Results for films with (110) faces: surface energy, ionisation energy and electron affinity

This table gives the surface energy, ionisation energy and electron affinity of 8 films with (110) faces. All values were calculated with PBEsol using VASP.

<table>
<tr><th>crystal</th><th>crystal structure</th><th>film</th><th>surface energy (J/m²)</th><th>ionisation energy (eV)</th><th>electron affinity (eV)</th></tr>
<tr><td>TiRuO4(110)</td><td>I4_1md</td><td>4.6 Å</td><td>1.348</td><td>6.178</td><td>6.15</td></tr>
<tr><td>AlN(110)</td><td>rock salt</td><td>21.5 Å</td><td>3.420</td><td>4.579</td><td>3.35</td></tr>
<tr><td>LiAlF4(110)</td><td>P-43m</td><td>11.7 Å</td><td>0.290</td><td>9.722</td><td>3.22</td></tr>
<tr><td>Cs2Pt3Se2S2(110)</td><td>Fmm2</td><td>5.6 Å</td><td>0.745</td><td>3.448</td><td>3.16</td></tr>
<tr><td>Na3Cu2F5(110)</td><td>I4/mmm</td><td>4.8 Å</td><td>0.088</td><td>4.097</td><td>3.12</td></tr>
<tr><td>KNaSe(110)</td><td>half-Heusler</td><td>7.7 Å</td><td>0.254</td><td>3.970</td><td>2.20</td></tr>
<tr><td>RbKIBr(110)</td><td>P4/mmm</td><td>6.9 Å</td><td>0.098</td><td>5.813</td><td>1.68</td></tr>
<tr><td>CsCl(110)</td><td>CsCl type</td><td>11.5 Å</td><td>0.168</td><td>5.443</td><td>0.97</td></tr>
</table>

TiRuO4(110) has the largest electron affinity in the table, at 6.15 eV, while the smallest electron affinity, 0.97 eV, belongs to CsCl(110). As a rule, though with some exceptions, I find a higher surface energy for crystals whose electron affinity is larger. This does not hold for Na3Cu2F5(110) and CsCl(110). Although the electron affinity of Na3Cu2F5(110) is larger (3.12 eV compared with 0.97 eV), its surface energy of 0.088 J/m² is lower than the 0.168 J/m² of CsCl(110).